Point defects in crystals that contain tungsten: distance to the site's neighbours, maximum atomic spin moment and substitution energy from calculation

For 7 point defects in crystals that contain tungsten, the distance to the site's neighbours, maximum atomic spin moment and substitution energy were calculated with rev-vdW-DF2 in VASP 6.6.1, and the table gathers the results.

| crystal | crystal structure | defect | mean distance to neighbours (Å) | max. spin moment of an atom (μB) | substitution energy (eV) |
|---|---|---|---|---|---|
| WSeS | P-6m2 | Fe-doped, cell of 24 atoms | 2.36 | 1.8 | 2.603 |
| ZrWSeS3 | P3m1 | Fe-doped, cell of 24 atoms | 2.40 | 1.6 | 2.430 |
| WMoTe2S2 | P3m1 | Fe-doped, cell of 24 atoms | 2.51 | 1.9 | 1.405 |
| WMoTeSe3 | P3m1 | Fe-doped, cell of 24 atoms | 2.56 | 1.9 | 1.329 |
| VWSe2S2 | P3m1 | N-doped, cell of 24 atoms | 2.01 | 0.7 | 1.552 |
| W4Te7Se | P3m1 | Fe-doped, cell of 36 atoms | 2.57 | 1.5 | 1.402 |
| WMo3S8 | Imm2 | Fe-doped, cell of 24 atoms | 2.34 | 1.7 | 2.844 |

- In most rows, distance to the site's neighbours and substitution energy pull in opposite directions: a larger distance to the site's neighbours usually comes with a lower substitution energy.
- One pair that goes against it is Fe-doped WSeS and N-doped VWSe2S2. Although Fe-doped WSeS has the larger distance to the site's neighbours, 2.36 Å compared with 2.01 Å, its substitution energy of 2.603 eV is higher than the 1.552 eV of N-doped VWSe2S2.
- Among the 3 crystals that contain tellurium, the mean substitution energy is 1.379 eV, compared with 2.357 eV among the others.

The defect energies are for neutral defects, with atoms exchanged with the pure elements.